Formation energy, density of states near the Fermi level and band gap of crystals of space group P-31m: Calculated Values

The formation energy, density of states near the Fermi level and band gap of 8 crystals of space group P-31m were computed in Quantum ESPRESSO 7.5 at the PBEsol level and are listed here. Unlike the other columns, the mean atomic mass follows directly from the formula. With PBEsol, calculated band gaps tend to be smaller than measured.

| crystal | formation energy (eV/atom) | DOS within 0.2 eV of the Fermi level (states/eV per atom) | band gap (eV) | mean atomic mass (u) |
|---|---|---|---|---|
| LiInPb2O6 | -1.1211 | 0.6 | 0.0 | 63.2 |
| Mo2N | -0.4458 | 0.6 | 0.0 | 68.6 |
| Ta2N | -1.0742 | 0.3 | 0.0 | 125.3 |
| CrAs2O6 | -1.2680 | 0.4 | 0.0 | 33.1 |
| W2N | -0.1805 | 0.5 | 0.0 | 127.2 |
| V2N | -1.1457 | 0.5 | 0.0 | 38.6 |
| Nb2N | -1.1007 | 0.4 | 0.0 | 66.6 |
| CrP2O6 | -1.9170 | 0.3 | 0.0 | 23.3 |

- The formation energy ranges from -1.9170 eV/atom for CrP2O6 to -0.1805 eV/atom for W2N.
- In most pairs, the crystal with the higher mean atomic mass also has the higher formation energy.
- Compare Ta2N with Mo2N: the mean atomic mass is 125.3 u against 68.6 u, while the formation energy is -1.0742 eV/atom against -0.4458 eV/atom, so Ta2N has the lower formation energy despite the higher mean atomic mass.
- Down the group, the formation energy rises without a break: V2N -1.1457 eV/atom, Nb2N -1.1007 eV/atom, Ta2N -1.0742 eV/atom.